### Films with (10-10) faces compared by electron affinity and minimum direct gap

Listed below are 12 films with (10-10) faces with their electron affinity and minimum direct gap, each worked out in VASP with LDA. All calculations start from crystal structures relaxed with PBEsol.

```json
[
  {"crystal": "MgO(10-10)", "crystal structure": "wurtzite", "film": "5.7 Å", "electron affinity (eV)": 3.0, "minimum direct gap (eV)": 3.03},
  {"crystal": "Al5GaN6(10-10)", "crystal structure": "P31m", "film": "14.1 Å", "electron affinity (eV)": 3.2, "minimum direct gap (eV)": 2.96},
  {"crystal": "AlN(10-10)", "crystal structure": "wurtzite", "film": "13.5 Å", "electron affinity (eV)": 3.2, "minimum direct gap (eV)": 2.85},
  {"crystal": "Sc2Al3InN6(10-10)", "crystal structure": "P31m", "film": "14.8 Å", "electron affinity (eV)": 2.5, "minimum direct gap (eV)": 2.12},
  {"crystal": "ZnSe(10-10)", "crystal structure": "wurtzite", "film": "6.9 Å", "electron affinity (eV)": 4.1, "minimum direct gap (eV)": 1.76},
  {"crystal": "BP(10-10)", "crystal structure": "wurtzite", "film": "8.3 Å", "electron affinity (eV)": 4.7, "minimum direct gap (eV)": 1.71},
  {"crystal": "Zn2SeS(10-10)", "crystal structure": "P6_3mc", "film": "16.8 Å", "electron affinity (eV)": 4.3, "minimum direct gap (eV)": 1.42},
  {"crystal": "CdTe(10-10)", "crystal structure": "wurtzite", "film": "7.9 Å", "electron affinity (eV)": 4.1, "minimum direct gap (eV)": 1.32},
  {"crystal": "PtTe2(10-10)", "crystal structure": "CdI2 type", "film": "3.5 Å", "electron affinity (eV)": 4.5, "minimum direct gap (eV)": 1.20},
  {"crystal": "HgSe(10-10)", "crystal structure": "P3_121", "film": "6.1 Å", "electron affinity (eV)": 4.8, "minimum direct gap (eV)": 0.71},
  {"crystal": "Ge(10-10)", "crystal structure": "P6_3/mmc", "film": "10.4 Å, H-capped", "electron affinity (eV)": 3.8, "minimum direct gap (eV)": 0.61},
  {"crystal": "InN(10-10)", "crystal structure": "wurtzite", "film": "12.3 Å", "electron affinity (eV)": 5.3, "minimum direct gap (eV)": 0.21}
]
```

- Looking down the minimum direct gap column, the largest value belongs to MgO(10-10) (3.03 eV) and the smallest to InN(10-10) (0.21 eV).
- The electron affinity and the minimum direct gap mostly pull in opposite directions here: a larger electron affinity usually comes with a smaller minimum direct gap.
- Not all crystals follow this pattern. The electron affinity is larger for BP(10-10) (4.7 eV) than for Ge(10-10) (3.8 eV), whereas the minimum direct gap of BP(10-10) (1.71 eV) is larger than that of Ge(10-10) (0.61 eV).